We calculated the electron affinity, ionisation energy and surface energy of 8 films that contain antimony with LDA, using VASP, and the results are collected in the following table.

\begin{tabular}{lrrrrr}
\hline
crystal & crystal structure & film & electron affinity (eV) & ionisation energy (eV) & surface energy (J/m²) \\
\hline
K3Sb(110) & Fm-3m & 11.6 Å & 2.46 & 2.894 & 0.3 \\
AlIn2Sb3(11-20) & P3m1 & 9.0 Å & 4.18 & 4.857 & 0.5 \\
InSb(11-20) & wurtzite & 9.1 Å & 3.99 & 4.963 & 0.5 \\
Al2InSb3(11-20) & P3m1 & 8.8 Å & 4.29 & 4.966 & 0.6 \\
GaSb(11-20) & wurtzite & 8.5 Å & 4.11 & 4.971 & 0.6 \\
Bi3SbTe4S2(010) & Cm & 6.3 Å & 4.53 & 5.103 & 0.5 \\
Al2InBSb4(11-20) & R3m & 4.2 Å & 4.02 & 5.238 & 0.5 \\
Al3GaSbAs3(010) & Cm & 6.1 Å & 5.22 & 5.321 & 0.8 \\
\hline
\end{tabular}

Among the crystals considered, Al3GaSbAs3(010) has the largest electron affinity (5.22 eV) and K3Sb(110) the smallest (2.46 eV). The data suggest that the surface energy is generally higher in crystals whose electron affinity is larger. One departure from the trend involves Bi3SbTe4S2(010) and GaSb(11-20): Bi3SbTe4S2(010) has the larger electron affinity of the two (4.53 eV versus 4.11 eV) but the lower surface energy (0.5 J/m² versus 0.6 J/m²). For the 4 crystals that contain aluminium, the mean electron affinity amounts to 4.43 eV. The remaining crystals average 3.77 eV.